### Mean nearest-neighbour distance and density of crystals that contain niobium

The table lists the mean nearest-neighbour distance and density of 7 crystals that contain niobium. All values were calculated with WC in SIESTA.

\begin{tabular}{lrrr}
\hline
crystal & structure & mean nearest-neighbour distance (Å) & density (g/cm³) \\
\hline
TiNbW2C4 & Pmm2 & 2.1841 & 10.787 \\
TiNb7N8 & P2/m & 2.1561 & 8.006 \\
NbWCN & P-6m2 & 2.0817 & 10.284 \\
NbSi3O8 & Cmmm & 1.8641 & 4.805 \\
Na2TaNbO6 & R-3 & 2.0684 & 5.790 \\
LiNbO3 & C2/c & 1.9519 & 4.066 \\
Sr2HfNbO6 & I4/m & 2.1467 & 6.815 \\
\hline
\end{tabular}

Of all entries, TiNbW2C4 had the highest density, at 10.787 g/cm³, and LiNbO3 the lowest, at 4.066 g/cm³. In most pairs of crystals, the one with the higher density also had the larger mean nearest-neighbour distance.

Not every pair followed it. NbWCN had a higher density than TiNb7N8 (10.284 g/cm³ against 8.006 g/cm³), but a mean nearest-neighbour distance of 2.0817 Å, which was smaller than the 2.1561 Å of TiNb7N8. The 4 crystals that contain oxygen had a mean density of 5.369 g/cm³, the others one of 9.692 g/cm³.